The table below collects the calculated effective electron mass and minimum direct gap of 16 crystals that contain tin, obtained with r2SCAN+rVV10 in VASP 6.6.1. Before these calculations, the structures were relaxed with another method, PBEsol.

| crystal | electron mass (mₑ) | minimum direct gap (eV) |
|---|---|---|
| Ti2SnPb3O9 (P4mm) | 0.8 | 2.5 |
| Si3SnO8 (C2) | 0.7 | 4.1 |
| SnC3O8 (C2) | 0.7 | 3.5 |
| HfSi2SnO8 (Pmmm) | 0.5 | 2.6 |
| TiSnPb2O6 (I4/m) | 0.4 | 2.7 |
| Sr2SnO4 (I4/mmm) | 0.4 | 4.0 |
| Hf2SnPb3O9 (P4mm) | 0.3 | 3.1 |
| Si2GeSnO8 (Pmmm) | 0.3 | 3.1 |
| HfZn2SnO6 (R3) | 0.3 | 3.3 |
| SiGeSn2N4 (Pmc2_1) | 0.3 | 1.4 |
| BaSn3Pb2O9 (P4/mmm) | 0.3 | 2.4 |
| CsLiSnN2 (P-4m2) | 0.2 | 1.1 |
| BaSr2Sn3O9 (P4/mmm) | 0.2 | 2.7 |
| GeSn3O8 (Immm) | 0.2 | 1.7 |
| Si3Ge4Sn3 (Cm) | 0.1 | 0.5 |
| Sn3N4 (P6_3/m) | 0.1 | 0.5 |

Broadly, the effective electron mass and the minimum direct gap move in the same direction: the larger the one, the larger the other, with some exceptions. An exception appears with Ti2SnPb3O9 and HfZn2SnO6. Although Ti2SnPb3O9 has the larger effective electron mass (0.8 mₑ against 0.3 mₑ), its minimum direct gap of 2.5 eV is smaller than the 3.3 eV of HfZn2SnO6. Another counterexample involves SiGeSn2N4 and BaSr2Sn3O9. The effective electron mass of SiGeSn2N4 is larger, at 0.3 mₑ against 0.2 mₑ for BaSr2Sn3O9, whereas its minimum direct gap, 1.4 eV, is smaller than that of BaSr2Sn3O9, 2.7 eV.

As with any calculations of this type, they do not establish that all of these crystals can be made, and some exist only on paper.